## Nitrogen vacancies in crystals that contain nitrogen compared by maximum atomic spin moment and defect formation energy

Here we have 10 nitrogen vacancies in crystals that contain nitrogen. For each one, the maximum atomic spin moment and defect formation energy were calculated with PBE in Quantum ESPRESSO.

| crystal | crystal structure | defect | max. spin moment of an atom (μB) | defect formation energy (eV) |
|---|---|---|---|---|
| Ca2NF | R-3m | N vacancy, cell of 27 atoms | 0.02 | 3.5 |
| BN | – | N vacancy, sheet, cell of 31 atoms | 0.05 | 7.7 |
| GaAlN2 | P3m1 | N vacancy (next to 3 Al and 1 Ga), cell of 35 atoms | 0.06 | 5.2 |
| Al3Ga2InN6 | Cm | N vacancy (next to 3 Al and 1 Ga), cell of 35 atoms | 0.07 | 4.8 |
| Si2GeN4 | Pm | N vacancy (site 2 of 8), cell of 27 atoms | 0.09 | 3.9 |
| Si3Ge3N8 | C2 | N vacancy (site 2 of 4), cell of 27 atoms | 0.09 | 3.0 |
| ScAlInN3 | P3m1 | N vacancy (next to 3 In and 3 Sc), cell of 23 atoms | 0.09 | 2.5 |
| ScAlN2 | P3m1 | N vacancy (next to 3 Al and 1 Sc), cell of 35 atoms | 0.10 | 4.5 |
| Sr2LiCoN2 | P4_2/mnm | N vacancy, cell of 23 atoms | 1.47 | 2.8 |
| CrN | I4/mmm | N vacancy, cell of 31 atoms | 2.09 | 0.3 |

The N vacancy in BN has the highest defect formation energy here, 7.7 eV. The N vacancy in CrN has the lowest, 0.3 eV. Put the defect formation energy next to the maximum atomic spin moment. Where the defect formation energy is higher, the maximum atomic spin moment is mostly smaller. Compare the N vacancy in Al3Ga2InN6 with the N vacancy in Ca2NF. The defect formation energy is 4.8 eV for the N vacancy in Al3Ga2InN6 and 3.5 eV for the N vacancy in Ca2NF. The maximum atomic spin moment is 0.07 μB for the N vacancy in Al3Ga2InN6 and 0.02 μB for the N vacancy in Ca2NF. So here the trend breaks, since the maximum atomic spin moment of the N vacancy in Al3Ga2InN6 is larger. The defects here are neutral. Their energies are for atoms exchanged with the pure elements.